### Outward shift of the neighbours and maximum shift of a host atom of point defects in crystals that contain magnesium

The table below gathers 6 point defects in crystals that contain magnesium and gives their outward shift of the neighbours and maximum shift of a host atom, all calculated with PW91 in SIESTA 5.4.2.

| crystal | crystal structure | defect | mean outward shift of neighbours (Å) | max. shift of a host atom (Å) |
|---|---|---|---|---|
| MgZn5O6 | P3m1 | O vacancy (site 4 of 6), cell of 35 atoms | −0.22 | 0.3 |
| Mg2ZnCdO4 | P3m1 | Mg-on-Cd antisite, cell of 32 atoms | −0.17 | 0.2 |
| CaMgZnO3 | P3m1 | O vacancy (next to 3 Mg and 1 Zn), cell of 23 atoms | −0.04 | 0.3 |
| Li6MgCl8 | Fm-3m | Cl vacancy (5-fold site), cell of 29 atoms | 0.00 | 0.2 |
| MgCO3 | R-3c | Mg vacancy, cell of 39 atoms | 0.12 | 0.1 |
| MgZnO2 | R-3m | Zn vacancy, cell of 27 atoms | 0.14 | 0.1 |

As a rule, crystals with a larger outward shift of the neighbours here have a smaller maximum shift of a host atom, though the pattern is not without exceptions. Not every crystal follows suit. Although the O vacancy in CaMgZnO3 exceeds the Mg-on-Cd antisite in Mg2ZnCdO4 in outward shift of the neighbours, with −0.04 Å against −0.17 Å, its maximum shift of a host atom of 0.3 Å is larger than that of the Mg-on-Cd antisite in Mg2ZnCdO4, which is 0.2 Å.